The table below lists the formation energy, maximum atomic spin moment and bulk modulus of 9 crystals of four elements, all calculated with rVV10 in the unnamed code.

| crystal | structure | formation energy (eV/atom) | max. spin moment of an atom (μB) | bulk modulus (GPa) |
|---|---|---|---|---|
| MgMnBr2Cl2 | C2/m | −1.53 | 4.351 | 23 |
| CoCuH4O4 | P-1 | −0.87 | 2.549 | 54 |
| VW3Se2S6 | P3m1 | −0.82 | 0.716 | 56 |
| MnFePBr | Pmm2 | −0.11 | 2.356 | 43 |
| MnCoBr2Cl2 | C2/m | −0.88 | 4.315 | 24 |
| CrCoCuS4 | P222 | −0.52 | 1.468 | 32 |
| NiCuH4O4 | P-1 | −0.89 | 1.607 | 56 |
| MnNiBr2Cl2 | C2/m | −0.91 | 4.327 | 26 |
| La2MnCdO6 | R-3 | −2.68 | 2.525 | 137 |

Of all entries, MgMnBr2Cl2 has the lowest bulk modulus and La2MnCdO6 the highest, at 23 GPa and 137 GPa respectively. As a rule of thumb for this set, the larger the maximum atomic spin moment, the lower the bulk modulus, with some exceptions.

One exception is La2MnCdO6. Its maximum atomic spin moment is larger than that of CrCoCuS4 (2.525 μB against 1.468 μB), yet its bulk modulus is higher (137 GPa against 32 GPa). The 3 crystals that contain oxygen have a mean bulk modulus of 82 GPa. The others average 34 GPa. Although CoCuH4O4 and La2MnCdO6 match closely in maximum atomic spin moment, at 2.549 μB and 2.525 μB, they differ clearly in bulk modulus, at 54 GPa and 137 GPa.